Table of ionisation energy, mean nearest-neighbour distance, surface energy and minimum direct gap for films with (010) faces

The table lists ionisation energy, mean nearest-neighbour distance, surface energy and minimum direct gap for 11 films with (010) faces, calculated with PBE in VASP.

```
crystal	crystal structure	film	ionisation energy (eV)	mean nearest-neighbour distance (Å)	surface energy (J/m²)	minimum direct gap (eV)
Pb2O3(010)	P2_1/c	5.8 Å	5.65	2.150	0.402	1.25
BaSeS(010)	Cc	9.9 Å	4.37	2.561	0.496	1.25
AlIn2As3(010)	Cc	19.2 Å	4.99	2.539	0.564	0.67
Zn2CdO3(010)	Imm2	15.3 Å	6.07	2.006	0.809	0.60
LaLuO3(010)	P2_1/m	7.5 Å	4.35	2.180	0.937	3.12
MgZnO2(010)	Cm	6.6 Å	5.73	1.925	1.113	2.10
Sc5InN6(010)	Cmmm	20.5 Å	3.92	2.227	1.140	0.35
Li2AlGaO4(010)	C2/m	5.8 Å	6.29	1.866	1.530	3.11
Ga2InN3(010)	Imm2	20.0 Å	5.81	1.982	1.569	0.72
ZrHfO4(010)	Pc	10.1 Å	7.03	2.065	1.664	3.43
HfO2(010)	Pca2_1	10.1 Å	7.06	2.057	1.780	3.59
```

Where the mean nearest-neighbour distance is larger, the ionisation energy is usually lower. This does not hold for ZrHfO4(010) and MgZnO2(010). Although ZrHfO4(010) has the larger mean nearest-neighbour distance (2.065 Å against 1.925 Å), its ionisation energy of 7.03 eV is higher than the 5.73 eV of MgZnO2(010). For the 7 entries that contain oxygen, the mean ionisation energy comes to 6.03 eV, compared with 4.77 eV for the rest.